### Volume per atom and density of crystals of space group I4/mmm

The following table holds calculated values. It gives the volume per atom and density for 11 crystals of space group I4/mmm. The calculations used PET-OMat-S+D3(BJ) in UPET. Unlike the other columns, the mean atomic mass does not come from the calculations. It is read off the formula. The calculations do not settle whether all of these crystals can be made. Some of them are purely hypothetical.

| crystal | mean atomic mass (u) | volume per atom (Å³) | density (g/cm³) |
|---|---|---|---|
| Sc3In2N5 | 43.45 | 11.85 | 6.088 |
| Ba4As2O | 102.17 | 32.95 | 5.148 |
| Sc2AlN3 | 26.49 | 10.39 | 4.233 |
| Au5HCl4 | 112.77 | 23.92 | 7.828 |
| Cs4NaLiSb2Cl12 | 61.52 | 30.44 | 3.356 |
| Zn3Pb2P2O2 | 78.28 | 16.52 | 7.866 |
| Hf4P4C | 94.43 | 23.10 | 6.787 |
| Ca2SiO4 | 24.61 | 10.63 | 3.845 |
| Cs5Sr2Sb3 | 120.51 | 47.77 | 4.189 |
| Cs2Ca2BrCl5 | 60.31 | 32.31 | 3.100 |
| PbF4 | 56.64 | 15.35 | 6.125 |

Cs5Sr2Sb3 has the largest volume per atom in the table, at 47.77 Å³. Sc2AlN3 has the smallest, at 10.39 Å³. Where the mean atomic mass is higher, the volume per atom is usually larger too. Hf4P4C and Cs2Ca2BrCl5 go against this tendency. The mean atomic mass of Hf4P4C is higher, at 94.43 u against 60.31 u. Yet its volume per atom is smaller, at 23.10 Å³ against 32.31 Å³. The mean volume per atom is 36.84 Å³ for the 3 crystals that contain caesium. It is 18.09 Å³ for all other crystals.